## Calculated bulk modulus and elastic constant C44 of crystals of two elements

Runs with r2SCAN+SOC in VASP give the bulk modulus and elastic constant C44 of 14 crystals of two elements shown below.

| crystal | structure | bulk modulus (GPa) | C44 (GPa) |
|---|---|---|---|
| TlCl | rock salt | 22.16 | 2.6 |
| YF3 | ReO3 type | 78.10 | 9.6 |
| ScF3 | ReO3 type | 99.13 | 18.4 |
| YBi | rock salt | 58.78 | 25.3 |
| YSb | rock salt | 63.72 | 28.3 |
| Ge3As4 | P-43m | 56.13 | 42.6 |
| Mg2Si | antifluorite | 58.98 | 50.9 |
| AlF3 | ReO3 type | 140.98 | 59.3 |
| ScAl3 | Cu3Au type | 93.98 | 80.2 |
| YPt3 | Cu3Au type | 186.81 | 95.2 |
| TaAs | I4_1md | 186.28 | 96.9 |
| InN | rock salt | 190.18 | 135.6 |
| ScN | rock salt | 214.94 | 178.2 |
| AlN | rock salt | 278.60 | 338.7 |

A higher elastic constant C44 mostly goes with a higher bulk modulus. Exceptions exist, among them Ge3As4 and YF3. The elastic constant C44 of Ge3As4 is higher (42.6 GPa versus 9.6 GPa), while its bulk modulus is lower (56.13 GPa versus 78.10 GPa). A further exception involves Mg2Si and ScF3. Of the two, Mg2Si has the higher elastic constant C44 (50.9 GPa versus 18.4 GPa) and yet the lower bulk modulus (58.98 GPa versus 99.13 GPa). The elastic constant C44 ranges from 2.6 GPa for TlCl to 338.7 GPa for AlN. The 3 crystals that contain nitrogen have a mean elastic constant C44 of 217.5 GPa, the rest 46.3 GPa.